### Germanium-doped crystals: substitution energy and distance to the site's neighbours

The table below covers 13 germanium-doped crystals. The substitution energy and distance to the site's neighbours in it were calculated with r2SCAN, using GPAW.

| crystal | crystal structure | defect | substitution energy (eV) | mean distance to neighbours (Å) |
|---|---|---|---|---|
| B2PN | R3m | Ge-doped, cell of 52 atoms | 5.997 | 1.850 |
| In4PN3 | P-43m | Ge-doped, cell of 32 atoms | 2.479 | 2.478 |
| Na3P | P6_3/mmc | Ge-doped, cell of 24 atoms | 2.067 | 3.131 |
| CoSi | P2_13 | Ge-doped, cell of 32 atoms | 1.025 | 2.555 |
| Al2SbAs | R3m | Ge-doped, cell of 28 atoms | 0.962 | 2.452 |
| Ga2InBi2Sb | P3m1 | Ge-doped, cell of 24 atoms | 0.852 | 2.806 |
| WMoSi4 | P2 | Ge-doped, cell of 36 atoms | 0.733 | 2.649 |
| Ga3SbAs2 | P3m1 | Ge-doped, cell of 36 atoms | 0.436 | 2.417 |
| YAl2 | cubic Laves | Ge-doped, cell of 24 atoms | −0.068 | 2.814 |
| SrSi2 | P4_332 | Ge-doped, cell of 24 atoms | −0.094 | 2.465 |
| CaAl2 | cubic Laves | Ge-doped, cell of 24 atoms | −0.218 | 2.859 |
| Ti3Al | P6_3/mmc | Ge-doped, cell of 24 atoms | −0.580 | 2.834 |
| Si4SnC5 | P3m1 | Ge-doped, cell of 40 atoms | −1.806 | 1.954 |

For distance to the site's neighbours, the two ends are Ge-doped Na3P at 3.131 Å and Ge-doped B2PN at 1.850 Å. Substitution energy and distance to the site's neighbours don't seem to be connected in any clear way for these crystals. Here every defect is neutral, and the pure elements serve as the source and sink for the exchanged atoms.